### Crystals of three elements: mean nearest-neighbour distance and density

Using VASP, the mean nearest-neighbour distance and density were calculated at the r2SCAN+D3(BJ) level for 8 crystals of three elements, and the values are summarised in the following table.

```
crystal   structure  mean nearest-neighbour distance (Å)  density (g/cm³)
HgSbAs         C2/m                               2.6794              8.2
CuSn3O4        P4mm                               2.1139              6.2
In4SbAs3      P-43m                               2.6681              5.6
SrPbBr4      P4/nmm                               2.9888              5.3
AlBSb2          R3m                               2.3883              5.0
AlB3As4        C2/m                               2.0810              4.8
AlBN2         P-4m2                               1.6906              3.4
Si2H2O3         R-3                               1.5261              2.1
```

The mean nearest-neighbour distance and the density broadly increase together across the table. SrPbBr4 and CuSn3O4 depart from this pattern: with 2.9888 Å against 2.1139 Å, SrPbBr4 has the larger mean nearest-neighbour distance, yet its density of 5.3 g/cm³ is lower than the 6.2 g/cm³ found for CuSn3O4. Separating the table into the 3 crystals that contain antimony and the others gives mean densities of 6.3 g/cm³ and 4.4 g/cm³ respectively.